The values in the table are not measured but calculated: elastic constant C33 and shear modulus for 10 crystals of three elements, obtained with PET-OMAD-S in UPET.

| crystal | structure | C33 (GPa) | shear modulus (GPa) |
|---|---|---|---|
| ZrTaGe2 | R-3m | 173 | 57.0 |
| In3As2N | I-4m2 | 88 | 28.6 |
| Ga3BiN2 | I-4m2 | 163 | 20.2 |
| Cd3SnTe4 | P4/mmm | 102 | 22.3 |
| Si6GeC7 | R3m | 506 | 169.5 |
| Al5Sb4P | R3m | 108 | 28.4 |
| AgBiTe2 | R-3m | 59 | 18.2 |
| GaInTe2 | P4/mmm | 81 | 18.9 |
| CuRuMo2 | P4mm | 378 | 52.8 |
| CdSnF6 | R-3 | 45 | 14.7 |

If we order the crystals by elastic constant C33, the shear modulus mostly increases along the list as well. A case that runs against it is Ga3BiN2, whose elastic constant C33 of 163 GPa exceeds the 88 GPa of In3As2N, while its shear modulus of 20.2 GPa is lower than the value for In3As2N, 28.6 GPa. Looking down the shear modulus column, the largest value belongs to Si6GeC7 (169.5 GPa) and the smallest to CdSnF6 (14.7 GPa).